## Effective hole mass and minimum direct gap for crystals of space group R3

The table lists effective hole mass and minimum direct gap for 9 crystals of space group R3, calculated with r2SCAN in VASP. Structures: relaxed with PBEsol prior to these calculations. Mean atomic mass is fixed by the formula and is not a calculated quantity.

```
crystal	hole mass (mₑ)	minimum direct gap (eV)	mean atomic mass (u)
ZnPbBi2O6	2.522	2.236	78.65
ZnGeBi2O6	1.758	3.692	65.20
Al3GaSe6	0.502	1.388	62.45
ZnGeSn2O6	1.926	2.587	47.14
ScAlGa2S6	0.873	2.067	40.37
LaAlGa2O6	1.931	3.940	40.13
MgZn5O6	0.716	1.652	37.27
Mg2SiSnO6	2.056	4.360	29.14
Mg2SiGeO6	2.268	5.526	24.53
```

The table shows a tendency toward a larger minimum direct gap in crystals with a larger effective hole mass. One exception: ZnPbBi2O6, with effective hole mass 2.522 mₑ, has a minimum direct gap of 2.236 eV, while LaAlGa2O6, with effective hole mass 1.931 mₑ, has 3.940 eV. So ZnPbBi2O6 has the larger effective hole mass but its minimum direct gap is smaller. Effective hole mass: maximum 2.522 mₑ (ZnPbBi2O6), minimum 0.502 mₑ (Al3GaSe6).